## Table of density, volume per atom and minimum direct gap for crystals that contain phosphorus

For 11 crystals that contain phosphorus, the density, volume per atom and minimum direct gap were calculated with PBE using Quantum ESPRESSO 7.5. The results are given in the table. Values of the mean atomic mass were obtained from the formula, not from the calculations.

\begin{tabular}{lrrrr}
\hline
crystal & mean atomic mass (u) & density (g/cm³) & volume per atom (Å³) & minimum direct gap (eV) \\
\hline
Al4Ga4P7N (Cm) & 39 & 3.283 & 19.5 & 0.284 \\
Ga3P2N (Cc) & 48 & 4.550 & 17.3 & 0.905 \\
Ga5AsP4 (I-4m2) & 55 & 4.258 & 21.3 & 1.238 \\
LiP5 (Pna2\_1) & 27 & 2.310 & 19.4 & 1.266 \\
AlGaBP3 (C222\_1) & 33 & 3.206 & 17.3 & 1.397 \\
AlGa3AsP3 (Cm) & 50 & 3.889 & 21.6 & 1.480 \\
AlGa3P4 (P-4m2) & 45 & 3.583 & 20.9 & 1.693 \\
BaCaYPO6 (F-43m) & 39 & 5.204 & 12.5 & 4.349 \\
AlPO4 (P6\_3mc) & 20 & 1.873 & 18.0 & 5.342 \\
MgP2O6 (C2/c) & 20 & 2.852 & 11.8 & 5.552 \\
AlPO4 (P3\_121) & 20 & 2.460 & 13.7 & 5.697 \\
\hline
\end{tabular}

Of the crystals in the table, AlGa3AsP3 has the largest volume per atom (21.6 Å³) and MgP2O6 the smallest volume per atom (11.8 Å³). In general, the volume per atom is larger where the mean atomic mass is higher. One deviation concerns BaCaYPO6 and AlPO4 (P6_3mc): with 39 u against 20 u, BaCaYPO6 has the higher mean atomic mass, yet its volume per atom, 12.5 Å³, is smaller than the 18.0 Å³ of AlPO4 (P6_3mc). For the 4 crystals that contain oxygen, the mean volume per atom is 14.0 Å³. For the remaining crystals it is 19.6 Å³.